For 9 point defects in crystals that contain tin, the defect formation energy, maximum shift of a host atom and outward shift of the neighbours given here come from PET-MAD-S 1.6 calculations run in UPET.

| crystal | crystal structure | defect | defect formation energy (eV) | max. shift of a host atom (Å) | mean outward shift of neighbours (Å) |
|---|---|---|---|---|---|
| Si2Ge7Sn | R3m | Ge-on-Si antisite (next to 3 Ge and 1 Sn), cell of 40 atoms | -0.13 | 0.05 | 0.042 |
| Ge7Sn | P3m1 | Ge-on-Sn antisite, +3% biaxial strain in the (0001) plane, cell of 32 atoms | 0.00 | 0.13 | -0.113 |
| SnGeSiC | P3m1 | Ge-on-Sn antisite, cell of 36 atoms | 0.32 | 0.13 | -0.130 |
| Ge3SnTe3Se | P1 | Ge vacancy (site 3 of 3), −1% biaxial strain in the (001) plane, cell of 31 atoms | -0.04 | 0.24 | 0.070 |
| Si2GeSnC2 | P3m1 | C-on-Ge antisite, cell of 24 atoms | -0.17 | 0.24 | -0.243 |
| Al3Sn | I4/mmm | Al vacancy (site 1 of 2), cell of 31 atoms | -0.16 | 0.25 | -0.011 |
| SrSnP | P4/nmm | P vacancy, cell of 23 atoms | 1.33 | 0.26 | -0.145 |
| Si3Sn | Cmcm | Si vacancy (next to 2 Si and 2 Sn), cell of 31 atoms | 2.36 | 0.43 | -0.288 |
| Si9GeSn2 | P31m | Si vacancy (next to 1 Ge, 1 Si and 2 Sn), cell of 35 atoms | 2.18 | 0.45 | -0.299 |

The outward shift of the neighbours tends to run against the maximum shift of a host atom: a larger maximum shift of a host atom usually comes with a smaller outward shift of the neighbours. The Ge vacancy in Ge3SnTe3Se and the Ge-on-Sn antisite in Ge7Sn go against this tendency: the Ge vacancy in Ge3SnTe3Se has the larger maximum shift of a host atom (0.24 Å against 0.13 Å), yet its outward shift of the neighbours is larger (0.070 Å against -0.113 Å). The Al vacancy in Al3Sn is also an exception: its maximum shift of a host atom of 0.25 Å is larger than the 0.13 Å of the Ge-on-Sn antisite in SnGeSiC, yet its outward shift of the neighbours of -0.011 Å is larger than that of the Ge-on-Sn antisite in SnGeSiC (-0.130 Å). The maximum shifts of a host atom span 0.05 Å (the Ge-on-Si antisite in Si2Ge7Sn) to 0.45 Å (the Si vacancy in Si9GeSn2).